The c-axis product of resistivity and mean free path, c-axis Drude plasma energy and maximum zone-centre phonon frequency without LO shift of crystals of space group P3m1 that contain iridium

The c-axis product of resistivity and mean free path, c-axis Drude plasma energy and maximum zone-centre phonon frequency without LO shift of 7 crystals of space group P3m1 that contain iridium were computed with r2SCAN. The unnamed code was used for all runs, and the table shows the results.

```
crystal   c-axis product of resistivity and mean free path (×10⁻¹⁶ Ω m²)  c-axis Drude plasma energy (eV)  max. phonon at Γ, no LO shift (cm⁻¹)
AgRhIr2                                                             8.38                             5.71                                217.67
Cu2RhIr                                                             8.88                             5.39                                251.89
CuPtIrRu                                                            9.78                             4.52                                258.75
AlCuIr                                                             12.98                             5.07                                373.49
TiAgIrRu                                                           12.98                             3.30                                219.06
Al2RhIr                                                            24.06                             3.59                                388.62
Al3CuIr                                                            28.23                             4.07                                380.30
```

The maximum zone-centre phonon frequency without LO shift is highest for Al2RhIr (388.62 cm⁻¹) and lowest for AgRhIr2 (217.67 cm⁻¹). Crystals with a higher maximum zone-centre phonon frequency without LO shift mostly have a larger c-axis product of resistivity and mean free path as well. Compare CuPtIrRu with TiAgIrRu. The maximum zone-centre phonon frequency without LO shift is 258.75 cm⁻¹ for CuPtIrRu and 219.06 cm⁻¹ for TiAgIrRu. The c-axis product of resistivity and mean free path is 9.78 ×10⁻¹⁶ Ω m² for CuPtIrRu and 12.98 ×10⁻¹⁶ Ω m² for TiAgIrRu, so it is smaller for the crystal with the higher maximum zone-centre phonon frequency without LO shift.